Below are 6 point defects in crystals that contain sulfur with their maximum shift of a host atom, defect formation energy and outward shift of the neighbours. All values are calculated, with WC in SIESTA 5.4.2.

```
crystal     crystal structure                                                      defect  max. shift of a host atom (Å)  defect formation energy (eV)  mean outward shift of neighbours (Å)
Cd6Te3Se2S               P3m1           Se-on-Te antisite (site 3 of 3), cell of 36 atoms                           0.14                          -0.6                                 -0.14
Sn3TeSeS                 P3m1         Sn vacancy (next to 3 S and 3 Se), cell of 23 atoms                           0.23                           1.2                                  0.12
BiSb3Te3S3                  –  S vacancy (next to 2 Bi and 1 Sb), sheet, cell of 19 atoms                           0.21                           1.6                                 -0.08
CdHgS2                   P3m1                  Hg vacancy (site 2 of 3), cell of 35 atoms                           0.27                           2.9                                 -0.20
Zn2SeS                     Cm                  Zn vacancy (site 1 of 6), cell of 35 atoms                           0.23                           3.2                                 -0.20
MgCd2S3                  P3m1                  S vacancy (next to 4 Cd), cell of 23 atoms                           0.73                           3.2                                 -0.40
```

Of the crystals listed, the S vacancy in MgCd2S3 has the largest maximum shift of a host atom (0.73 Å) and the Se-on-Te antisite in Cd6Te3Se2S the smallest maximum shift of a host atom (0.14 Å). As a rule, the maximum shift of a host atom and the defect formation energy rise together in this table, though not in every case. The tendency does not hold for the Hg vacancy in CdHgS2 and the Zn vacancy in Zn2SeS. The maximum shift of a host atom of the Hg vacancy in CdHgS2 is larger (0.27 Å against 0.23 Å), but its defect formation energy (2.9 eV) is lower than that of the Zn vacancy in Zn2SeS (3.2 eV). A mean maximum shift of a host atom of 0.19 Å is found for the 3 crystals that contain tellurium, against 0.41 Å for the remaining ones.

The defects are neutral, and their energies are for atoms exchanged with the pure elements.